Calculations were carried out with Quantum ESPRESSO 7.5 at the r2SCAN level for 9 crystals that contain calcium. The band gaps obtained are listed below. The geometries used were obtained from a preceding relaxation with PBEsol. The mean atomic mass was determined from the formula of each crystal, not from the calculations.

| crystal | structure | band gap (eV) | mean atomic mass (u) |
|---|---|---|---|
| CaO | rock salt | 4.3 | 28 |
| CaH2 | P6_3/mmc | 1.2 | 14 |
| Ca2Si | Pnma | 0.4 | 36 |
| SrCaMg2O8 | P-1 | 3.5 | 25 |
| CaZn3O4 | Pm-3m | 1.4 | 38 |
| NaCaP | P-62m | 1.7 | 31 |
| CaCl2 | Pnnm | 6.2 | 37 |
| Ba2CaTi3O9 | Cmm2 | 2.5 | 40 |
| CaTi2S4 | Imma | 0.0 | 38 |

Among the crystals listed, the band gap is largest for CaCl2, at 6.2 eV, and smallest for CaTi2S4, at 0.0 eV. From the values obtained, no clear connection between the mean atomic mass and the band gap is found.